Antimony vacancies: defect formation energy and density of states near the Fermi level

This table collects the calculated defect formation energy and density of states near the Fermi level of 13 antimony vacancies. All values come from PBEsol calculations carried out in VASP.

<table>
<tr><th>crystal</th><th>crystal structure</th><th>defect</th><th>defect formation energy (eV)</th><th>DOS within 0.4 eV of the Fermi level (states/eV per atom)</th></tr>
<tr><td>In4BSb3As2</td><td>R3m</td><td>Sb vacancy (next to 4 In), cell of 29 atoms</td><td>1.181</td><td>0.21</td></tr>
<tr><td>Zr2CuSb3</td><td>P-4m2</td><td>Sb vacancy (5-fold site), cell of 23 atoms</td><td>2.974</td><td>0.66</td></tr>
<tr><td>BaCaSb4</td><td>Pm</td><td>Sb vacancy (site 3 of 4), cell of 23 atoms</td><td>0.829</td><td>0.31</td></tr>
<tr><td>In4SbAs2P</td><td>Cmmm</td><td>Sb vacancy, cell of 31 atoms</td><td>−0.165</td><td>0.39</td></tr>
<tr><td>SrPtSb</td><td>P-6m2</td><td>Sb vacancy, +0.75% biaxial strain in the (0001) plane, cell of 23 atoms</td><td>3.038</td><td>0.53</td></tr>
<tr><td>InAu3BiSb</td><td>P2_1/m</td><td>Sb vacancy, cell of 23 atoms</td><td>0.812</td><td>0.43</td></tr>
<tr><td>ZnSnSbAs</td><td>R3m</td><td>Sb vacancy, cell of 27 atoms</td><td>1.089</td><td>0.23</td></tr>
<tr><td>NiCuSb2</td><td>P-3m1</td><td>Sb vacancy, cell of 35 atoms</td><td>1.782</td><td>0.42</td></tr>
<tr><td>Ti3W3Sb2</td><td>R32</td><td>Sb vacancy, cell of 31 atoms</td><td>4.575</td><td>0.77</td></tr>
<tr><td>Ga2InSbN2</td><td>Imm2</td><td>Sb vacancy, cell of 29 atoms</td><td>0.140</td><td>0.13</td></tr>
<tr><td>CuAuSb</td><td>Pmm2</td><td>Sb vacancy (next to 6 Au and 3 Cu), cell of 23 atoms</td><td>1.054</td><td>0.33</td></tr>
<tr><td>AlSb</td><td>P1</td><td>Sb vacancy (site 5 of 5), cell of 29 atoms</td><td>1.358</td><td>0.43</td></tr>
<tr><td>Ni2SbAs</td><td>P-6m2</td><td>Sb vacancy, cell of 31 atoms</td><td>2.142</td><td>0.58</td></tr>
</table>

The defect formation energy ranges from −0.165 eV for the Sb vacancy in In4SbAs2P to 4.575 eV for the Sb vacancy in Ti3W3Sb2. There is a general tendency for a higher defect formation energy to be accompanied by a higher density of states near the Fermi level. Compare the Sb vacancy in In4BSb3As2 with the Sb vacancy in In4SbAs2P: the defect formation energy is 1.181 eV for the Sb vacancy in In4BSb3As2 and −0.165 eV for the Sb vacancy in In4SbAs2P, so higher for the Sb vacancy in In4BSb3As2, whereas the density of states near the Fermi level of the Sb vacancy in In4BSb3As2, 0.21 states/eV per atom, is lower than that of the Sb vacancy in In4SbAs2P, 0.39 states/eV per atom. Taking the 4 crystals that contain indium separately gives a mean defect formation energy of 0.492 eV, while the remaining crystals average 2.093 eV.